Here are 8 molybdenum-doped crystals that contain oxygen. We calculated their change in volume per atom and distance to the site's neighbours with SevenNet-0, using SevenNet 0.13.0.

<table>
<tr><th>crystal</th><th>crystal structure</th><th>defect</th><th>change in volume (%)</th><th>mean distance to neighbours (Å)</th></tr>
<tr><td>In2O3</td><td>R-3c</td><td>Mo-doped, cell of 30 atoms</td><td>-0.349</td><td>2.18</td></tr>
<tr><td>TaBO4</td><td>I4_1/amd</td><td>Mo-doped, cell of 36 atoms</td><td>0.556</td><td>2.09</td></tr>
<tr><td>NbAlO4</td><td>Cmmm</td><td>Mo-doped, +2% biaxial strain in the (001) plane, cell of 24 atoms</td><td>-0.543</td><td>2.00</td></tr>
<tr><td>Li2TaNbO6</td><td>R3</td><td>Mo-doped, cell of 40 atoms</td><td>-0.406</td><td>2.00</td></tr>
<tr><td>Ta2O5</td><td>Cmmm</td><td>Mo-doped, cell of 28 atoms</td><td>0.223</td><td>2.00</td></tr>
<tr><td>Nb2Cu3O8</td><td>P-1</td><td>Mo-doped, cell of 26 atoms</td><td>-0.918</td><td>1.99</td></tr>
<tr><td>KNbO3</td><td>R3m</td><td>Mo-doped, cell of 35 atoms</td><td>-0.384</td><td>1.93</td></tr>
<tr><td>V2ZnO6</td><td>C2</td><td>Mo-doped, cell of 36 atoms</td><td>1.441</td><td>1.76</td></tr>
</table>

In this set of crystals, the change in volume per atom and the distance to the site's neighbours don't show a clear connection.